**Point defects in crystals that contain phosphorus: maximum gap near the Fermi level, outward shift of the neighbours and maximum shift of a host atom**

Listed below are 20 point defects in crystals that contain phosphorus with their maximum gap near the Fermi level, outward shift of the neighbours and maximum shift of a host atom, as calculated with PBEsol in VASP 6.6.1.

```
crystal      crystal structure                                                                                            defect  max. gap near the Fermi level (eV)  mean outward shift of neighbours (Å)  max. shift of a host atom (Å)
Li8P2BrCl                 P2/m                                                  Cl-on-P antisite (site 2 of 2), cell of 24 atoms                                0.85                                 0.259                          0.772
Al6P5N                    P31m                                                         P vacancy (site 1 of 2), cell of 35 atoms                                1.11                                -0.192                          0.393
K3NdP2O8                P2_1/m                                                         O vacancy (site 3 of 6), cell of 27 atoms                                0.92                                -0.189                          0.189
Al2Ga3P5                   R3m                                                  P-on-Ga antisite (site 2 of 3), cell of 30 atoms                                0.73                                 0.023                          0.131
Al2In3As4P                 R3m                                                 P-on-As antisite (next to 4 In), cell of 30 atoms                                0.48                                -0.063                          0.069
AlInAsP                   Pmm2                                                                P-on-As antisite, cell of 32 atoms                                1.05                                -0.063                          0.069
Ga2In3AsP4                 R3m                                                  As-on-P antisite (site 4 of 4), cell of 30 atoms                                0.45                                 0.065                          0.066
Al3In3AsP5                P3m1                                                 In-on-Al antisite (site 3 of 3), cell of 36 atoms                                0.81                                 0.140                          0.171
Al3GaAs2P2                  Pm                                                  P-on-Al antisite (site 3 of 3), cell of 32 atoms                                0.48                                 0.039                          0.086
AlIn4P5                     Cm                                                        In vacancy (site 4 of 4), cell of 29 atoms                                0.93                                -0.288                          0.367
ZnGeP2                   I-42d                                                               Zn-on-Ge antisite, cell of 32 atoms                                0.96                                 0.003                          0.065
Ga2In2AsP3                 R3m                                                 As-on-P antisite (next to 4 Ga), cell of 32 atoms                                0.21                                 0.055                          0.057
Al4AsP3                  I-42m                       P-on-As antisite, −0.5% biaxial strain in the (001) plane, cell of 40 atoms                                1.27                                -0.064                          0.064
Ga4As3P                   Pmm2                                                                As-on-P antisite, cell of 32 atoms                                0.72                                 0.068                          0.069
B3Sb2P                    P3m1  P-on-B antisite (next to 3 P and 1 Sb), +1% biaxial strain in the (0001) plane, cell of 54 atoms                                0.32                                 0.272                          0.347
Al4Ga2As5P                P3m1                                                 Ga-on-As antisite (site 4 of 5), cell of 36 atoms                                0.25                                 0.026                          0.110
AlIn4AsP4                  R3m                                                  P-on-In antisite (site 4 of 4), cell of 30 atoms                                0.28                                -0.084                          0.154
AlGa2In3P6                P3m1                                                  P-on-In antisite (site 2 of 3), cell of 36 atoms                                0.22                                -0.120                          0.189
CaZn2P2                   C2/m                           Ca vacancy, +1.5% biaxial strain in the (10-10) plane, cell of 29 atoms                                0.65                                 0.005                          0.084
Al3Ga2As2P3                 Cm                                        As-on-Ga antisite (next to 2 As and 2 P), cell of 30 atoms                                0.63                                 0.136                          0.206
```

No clear relation between the maximum shift of a host atom and the maximum gap near the Fermi level appeared in this table. The Cl-on-P antisite in Li8P2BrCl showed the largest maximum shift of a host atom in the table (0.772 Å), while the smallest maximum shift of a host atom, 0.057 Å, was found for the As-on-P antisite in Ga2In2AsP3. The maximum shift of a host atom was almost equal for the As-on-P antisite in Ga2In3AsP4 (0.066 Å) and the Zn-on-Ge antisite in ZnGeP2 (0.065 Å), whereas the maximum gap near the Fermi level was distinctly different (0.45 eV and 0.96 eV).